Calculations with PBE, run in CP2K, provide the work function and density of states near the Fermi level of the 19 films that contain magnesium below. Before these calculations, a relaxation with PBEsol fixed the crystal structures.

```
crystal            crystal structure                     film  work function (eV)  DOS within 0.2 eV of the Fermi level (states/eV per atom)
MgAg2(001)                         –  10 Å, Ag at the surface               4.194                                                        0.3
CaMg2(10-10)                P6_3/mmc                    5.4 Å               2.874                                                        0.7
CaMgSi2Ge2(11-20)                R3m                    5.8 Å               3.804                                                        0.5
MgSc5Al3(10-10)                    –  13 Å, Mg at the surface               4.264                                                        1.0
BaMgGe(100)                   P4/nmm                    6.9 Å               3.113                                                        0.5
Mg5Rh3Ir2(110)                     –  11 Å, Ir at the surface               4.402                                                        1.0
MgScAl2(111)                       –   8 Å, Al at the surface               4.106                                                        0.9
Mg5Zn3Cu2O10(001)                  –  11 Å, Cu at the surface               4.644                                                        0.2
MgAu(110)                          –   9 Å, Mg at the surface               4.075                                                        0.3
MgScPd2(111)                       –   8 Å, Pd at the surface               3.612                                                        0.8
MgNi2P(100)                     Pnma                    9.6 Å               3.529                                                        0.4
MgFeRh2(110)                       –   8 Å, Mg at the surface               4.157                                                        0.6
MgAg(110)                  CsCl type                    9.3 Å               3.986                                                        0.3
MgAlAg(001)                        –  10 Å, Al at the surface               4.207                                                        0.3
MgRh(110)                  CsCl type                   10.9 Å               4.321                                                        0.8
MgAl2B6(10-11)                     –  12 Å, Mg at the surface               4.014                                                        0.3
Mg3Sc(111)                         –   8 Å, Mg at the surface               3.753                                                        0.9
MgZnAu2(110)                       –   9 Å, Zn at the surface               4.658                                                        0.4
LuMg(11-20)                  WC type                    8.2 Å               3.034                                                        1.5
```

No crystal here exceeds MgZnAu2(110) in work function (4.658 eV), and none falls below CaMg2(10-10) (2.874 eV). In these crystals, the density of states near the Fermi level does not follow the work function in any clear way. With work functions of 4.194 eV and 4.264 eV, MgAg2(001) and MgSc5Al3(10-10) are close in work function. Their densities of states near the Fermi level, 0.3 states/eV per atom and 1.0 states/eV per atom, are not.